Films with (010) faces: mean nearest-neighbour distance, surface energy and work function

The table lists the mean nearest-neighbour distance, surface energy and work function of 7 films with (010) faces. All values were calculated with PBE in VASP.

```
crystal	crystal structure	film	mean nearest-neighbour distance (Å)	surface energy (J/m²)	work function (eV)
TaW(010)	Imma	6.8 Å	2.75	2.950	4.74
NbW(010)	Cmmm	11.4 Å	2.76	2.652	4.59
CoNiSi2(010)	Pmn2_1	5.2 Å	2.28	2.471	4.93
WMoSi4(010)	Cmmm	11.8 Å	2.56	2.407	4.47
Pd2SiGe(010)	Pmc2_1	18.8 Å	2.47	1.414	4.34
In2Cu(010)	C2/m	5.3 Å	2.65	0.455	4.01
CdAg2Sn(010)	P2_1/m	9.6 Å	2.97	0.444	4.19
```

The highest surface energy belongs to TaW(010). The lowest surface energy belongs to CdAg2Sn(010). Where the surface energy is higher, the work function is usually larger too. TaW(010) and CoNiSi2(010) go against this tendency. The surface energy of TaW(010) is higher, at 2.950 J/m² against 2.471 J/m². Yet its work function is smaller, at 4.74 eV against 4.93 eV. Consider the 3 crystals that contain tungsten. Their surface energy has a mean of 2.670 J/m². The other crystals have a mean surface energy of 1.196 J/m².